**Longitudinal speed of sound, elastic constant C13, transverse speed of sound and volume per atom for crystals that contain calcium**

I calculated the longitudinal speed of sound, elastic constant C13, transverse speed of sound and volume per atom of 15 crystals that contain calcium with PBEsol, using the unnamed code, and put the results in the table below.

```
crystal      structure  longitudinal speed of sound (km/s)  C13 (GPa)  transverse speed of sound (km/s)  volume per atom (Å³)
Ba2CaWO6          I4/m                               5.170       75.8                              2.54                14.546
SrCaO2          P4/mmm                               6.663       53.2                              3.94                15.287
Ca4Sb2O         I4/mmm                               5.005       28.4                              2.96                24.800
CaPd5Se         P4/mmm                               4.508       97.8                              2.18                16.588
SrCaTi2O6       P4/mmm                               8.581      102.4                              4.95                11.557
Ca2Sb           I4/mmm                               4.476       19.1                              2.73                30.492
SrCaTe2         P4/mmm                               3.826       11.8                              2.22                33.716
Ca3La3CdPb        R-3m                               3.193       16.3                              1.82                31.266
Ca2CdSe2F2       P-4m2                               4.590       41.3                              2.49                19.470
CaLiBi          P4/nmm                               3.510       22.5                              2.13                25.775
Ca3Ag3SbAs2      P-62m                               4.428       47.0                              2.54                21.606
CaPbO3             R-3                               5.050       71.4                              2.59                14.369
CaZnO2            P3m1                               5.757       85.3                              2.42                14.383
Sr4CaO5           I4/m                               6.096       50.3                              3.58                16.162
SrCaTa2O6       P4/mmm                               6.227       89.8                              3.05                12.803
```

As a rough trend, the entries with a higher elastic constant C13 have a smaller volume per atom. It doesn't hold for every pair. For CaPd5Se I get an elastic constant C13 of 97.8 GPa and a volume per atom of 16.588 Å³, for CaPbO3 an elastic constant C13 of 71.4 GPa and a volume per atom of 14.369 Å³, so CaPd5Se has the higher elastic constant C13 but its volume per atom is larger. The elastic constant C13 ranges from 11.8 GPa for SrCaTe2 up to 102.4 GPa for SrCaTi2O6. The 8 crystals that contain oxygen have a mean elastic constant C13 of 69.6 GPa, the others one of 36.5 GPa.